### Volume per atom and minimum optical phonon frequency computed for a set of crystals of space group R3m

What follows are 10 crystals of space group R3m with their volume per atom and minimum optical phonon frequency. Every value comes from our own SevenNet-l3i5+D3(BJ) calculations in SevenNet.

```
crystal,volume per atom (Å³),min. optical phonon at Γ (cm⁻¹)
Mg2SbI,33.25,31
RbLiIBr,32.26,47
BaMgTeSe,29.72,76
In5AsP4,26.16,41
As2Te2O,20.63,-326
MoSeS,18.26,172
ZnCdO2,14.32,60
ScZnTlO4,13.45,65
LiLaH2F2,12.36,-93
ZrSi4C5,11.40,60
```

Of all the entries, Mg2SbI has the largest volume per atom, at 33.25 Å³, and ZrSi4C5 has the smallest, at 11.40 Å³. Plotting the volume per atom against the minimum optical phonon frequency for this set gives no clear pattern.

If you see a negative entry among these phonon frequencies, it is an imaginary frequency. That alone is enough to say the structure is not stable in this form.